We calculated the density of states near the Fermi level and defect formation energy of 20 point defects in crystals that contain titanium with r2SCAN in GPAW and list the results below.

| crystal | crystal structure | defect | DOS within 0.4 eV of the Fermi level (states/eV per atom) | defect formation energy (eV) |
|---|---|---|---|---|
| HfTiCN | R3m | N-on-C antisite, cell of 28 atoms | 0.297 | -1.7 |
| TiNbW2Si4 | Pmm2 | Ti-on-W antisite (next to 4 Nb, 6 Si and 2 W), cell of 32 atoms | 0.410 | -1.4 |
| TiVC2 | R-3m | C vacancy, cell of 27 atoms | 0.358 | 0.1 |
| Hf2TiC3 | P-3m1 | Ti-on-Hf antisite, cell of 24 atoms | 0.130 | 0.4 |
| Ti2TaNbAl12 | Pmmm | Ta-on-Al antisite (site 1 of 6), cell of 32 atoms | 0.296 | 0.9 |
| TiSi | Pnma | Ti-on-Si antisite, cell of 32 atoms | 0.502 | 1.3 |
| Ti4Nb3Al9 | P4/mmm | Nb vacancy (site 2 of 2), cell of 31 atoms | 0.606 | 1.9 |
| TiPt3Si4 | Pm | Pt vacancy (site 1 of 3), cell of 31 atoms | 0.426 | 2.0 |
| Ti5Nb3Si8 | Cmmm | Ti vacancy (site 3 of 3), cell of 31 atoms | 0.588 | 2.1 |
| TiAl3 | C2/m | Ti vacancy, cell of 23 atoms | 0.577 | 2.3 |
| YTiGe | P4/nmm | Ti vacancy, cell of 23 atoms | 1.033 | 2.3 |
| TiN | rock salt | H interstitial, cell of 33 atoms | 0.399 | 2.5 |
| TiNbAl6 | C2/m | Al vacancy (next to 8 Al, 1 Nb and 3 Ti), cell of 23 atoms | 0.446 | 2.9 |
| Hf2TiCN2 | P3m1 | Hf vacancy (next to 6 N), cell of 23 atoms | 0.186 | 2.9 |
| HfTiN2 | P4/mmm | Hf vacancy, cell of 31 atoms | 0.368 | 2.9 |
| Zr2TiN3 | P2/m | C interstitial, cell of 25 atoms | 0.327 | 3.4 |
| TiMoC2 | R-3m | Mo vacancy, cell of 27 atoms | 0.319 | 4.1 |
| Ti5Si3 | P6_3/mcm | Ti interstitial, cell of 33 atoms | 0.698 | 4.2 |
| TiTa2NbC4 | R3m | Ta vacancy (site 2 of 2), cell of 31 atoms | 0.253 | 4.2 |
| TiTaC2 | P4/mmm | Ti vacancy, cell of 31 atoms | 0.230 | 6.4 |

No crystal in the table exceeds the Ti vacancy in YTiGe in density of states near the Fermi level, at 1.033 states/eV per atom, and none falls below the Ti-on-Hf antisite in Hf2TiC3, at 0.130 states/eV per atom. Ranked by defect formation energy, the crystals show no orderly sequence in density of states near the Fermi level. The 7 crystals that contain carbon have a mean density of states near the Fermi level of 0.253 states/eV per atom, the others one of 0.514 states/eV per atom. The defects are neutral, and their energies refer to atoms exchanged with the pure elements.